### The density of states near the Fermi level and mean nearest-neighbour distance of crystals that contain silicon

For 12 crystals that contain silicon, the following table gives the density of states near the Fermi level and mean nearest-neighbour distance as calculated with MS2 in GPAW. The formula fixes the mean atomic mass, so this column does not depend on the calculations. Calculations of this kind do not show whether all of these crystals can be made, and some of them exist only on paper.

| crystal | structure | mean atomic mass (u) | DOS within 0.2 eV of the Fermi level (states/eV per atom) | mean nearest-neighbour distance (Å) |
|---|---|---|---|---|
| TiSi2 | fluorite | 34.68 | 0.767 | 2.5714 |
| NiSi2 | fluorite | 38.29 | 0.296 | 2.3400 |
| CoSi2 | fluorite | 38.37 | 0.331 | 2.3104 |
| RuSi2 | fluorite | 52.41 | 0.738 | 2.4488 |
| Ni3RuSi2Ge2 | Pm | 59.82 | 0.226 | 2.3330 |
| Ni3IrSi2Ge2 | Pm | 71.22 | 0.269 | 2.3300 |
| Hf2CoNi2Si4 | Imm2 | 71.74 | 0.634 | 2.3836 |
| Zr3Ru2WSi3 | Amm2 | 82.66 | 0.355 | 2.5751 |
| Hf2CoPt2Si4 | Imm2 | 102.05 | 0.525 | 2.4336 |
| TaSi | rock salt | 104.52 | 0.562 | 2.5565 |
| W2Si | P-31m | 131.92 | 0.407 | 2.4315 |
| TaPtSi | half-Heusler | 134.71 | 1.124 | 2.5749 |

The density of states near the Fermi level ranges from 0.226 states/eV per atom for Ni3RuSi2Ge2 to 1.124 states/eV per atom for TaPtSi. In most cases, a crystal with a larger mean nearest-neighbour distance also has a higher density of states near the Fermi level. The tendency does not hold for Zr3Ru2WSi3 and RuSi2. With 2.5751 Å against 2.4488 Å, Zr3Ru2WSi3 has the larger mean nearest-neighbour distance, yet its density of states near the Fermi level is lower: 0.355 states/eV per atom against 0.738 states/eV per atom. Likewise, Ni3RuSi2Ge2 has a larger mean nearest-neighbour distance than CoSi2 (2.3330 Å versus 2.3104 Å) and still has a density of states near the Fermi level that is lower, with 0.226 states/eV per atom against 0.331 states/eV per atom. The 4 crystals that contain nickel have a mean density of states near the Fermi level of 0.356 states/eV per atom, the others a mean of 0.601 states/eV per atom. TiSi2 and Zr3Ru2WSi3 have nearly the same mean nearest-neighbour distance, 2.5714 Å and 2.5751 Å, but their density of states near the Fermi level differs clearly: 0.767 states/eV per atom against 0.355 states/eV per atom.